**Fermi velocity and density of states near the Fermi level of crystals of three elements**

Here are Fermi velocity and density of states near the Fermi level for 8 crystals of three elements. All values come from r2SCAN calculations run in GPAW. The structures used here were relaxed with rev-vdW-DF2 first.

```json
[
  {"crystal": "SiPbC2", "structure": "Pmm2", "mean Fermi velocity (×10⁵ m/s)": 8.3, "DOS within 0.2 eV of the Fermi level (states/eV per atom)": 0.291},
  {"crystal": "GaBSb2", "structure": "P-6m2", "mean Fermi velocity (×10⁵ m/s)": 8.3, "DOS within 0.2 eV of the Fermi level (states/eV per atom)": 0.424},
  {"crystal": "Hg2SeS", "structure": "Amm2", "mean Fermi velocity (×10⁵ m/s)": 6.2, "DOS within 0.2 eV of the Fermi level (states/eV per atom)": 0.318},
  {"crystal": "ZnCuO2", "structure": "P4mm", "mean Fermi velocity (×10⁵ m/s)": 5.5, "DOS within 0.2 eV of the Fermi level (states/eV per atom)": 0.217},
  {"crystal": "PtTeSe", "structure": "P3m1", "mean Fermi velocity (×10⁵ m/s)": 5.2, "DOS within 0.2 eV of the Fermi level (states/eV per atom)": 0.299},
  {"crystal": "BSbN2", "structure": "P-6m2", "mean Fermi velocity (×10⁵ m/s)": 3.6, "DOS within 0.2 eV of the Fermi level (states/eV per atom)": 0.380},
  {"crystal": "TiSeS", "structure": "P3m1", "mean Fermi velocity (×10⁵ m/s)": 3.4, "DOS within 0.2 eV of the Fermi level (states/eV per atom)": 0.156},
  {"crystal": "Ni2SeS", "structure": "P4mm", "mean Fermi velocity (×10⁵ m/s)": 3.3, "DOS within 0.2 eV of the Fermi level (states/eV per atom)": 1.104}
]
```

The density of states near the Fermi level runs from 0.156 states/eV per atom for TiSeS up to 1.104 states/eV per atom for Ni2SeS. There is no obvious pattern linking Fermi velocity to density of states near the Fermi level among these crystals.